**Bulk modulus, minimum optical phonon frequency, mean nearest-neighbour distance and shear modulus for a set of crystals of four elements**

The bulk modulus, minimum optical phonon frequency, mean nearest-neighbour distance and shear modulus in the following table are calculated values. They were obtained with PET-MAD-S 1.6 in UPET for 12 crystals of four elements.

```
crystal	structure	bulk modulus (GPa)	min. optical phonon at Γ (cm⁻¹)	mean nearest-neighbour distance (Å)	shear modulus (GPa)
Li2WSiO6	P4/m	181.42	-207	1.91	133.1
Ti2VCN2	Imm2	266.05	177	2.09	153.0
TaSi2Ge2C	P3m1	117.96	66	2.17	44.3
Zr3HfC2N2	Cm	221.81	130	2.30	159.5
TlCuSn2P4	I-4	68.17	68	2.39	33.0
AlIn2As2P	Cm	63.41	64	2.46	31.7
TaNbMoP3	P3m1	175.54	127	2.50	116.1
MgZr4GeC2	P-6m2	96.29	65	2.50	60.4
AlGaSbAs	R3m	59.12	60	2.51	33.9
Zr2HfTiSi8	Cm	125.94	123	2.53	92.7
Al2GaInSb4	Pm	47.88	35	2.68	25.7
Ba3ZnP2S	P4/mmm	37.64	37	2.73	16.4
```

As a tendency, a crystal with a higher minimum optical phonon frequency also has a higher bulk modulus. Not every pair fits. Take TlCuSn2P4 (minimum optical phonon frequency 68 cm⁻¹, bulk modulus 68.17 GPa) and Li2WSiO6 (minimum optical phonon frequency -207 cm⁻¹, bulk modulus 181.42 GPa): TlCuSn2P4 has the higher minimum optical phonon frequency, yet its bulk modulus is lower.

The minimum optical phonon frequency ranges from -207 cm⁻¹ for Li2WSiO6 to 177 cm⁻¹ for Ti2VCN2. If you split the table into the 3 crystals that contain silicon and the rest, the mean minimum optical phonon frequency is -6 cm⁻¹ for the first group and 85 cm⁻¹ for the second. A negative entry in this table is not a true negative frequency but an imaginary one. Its presence shows that the structure is not stable in this form.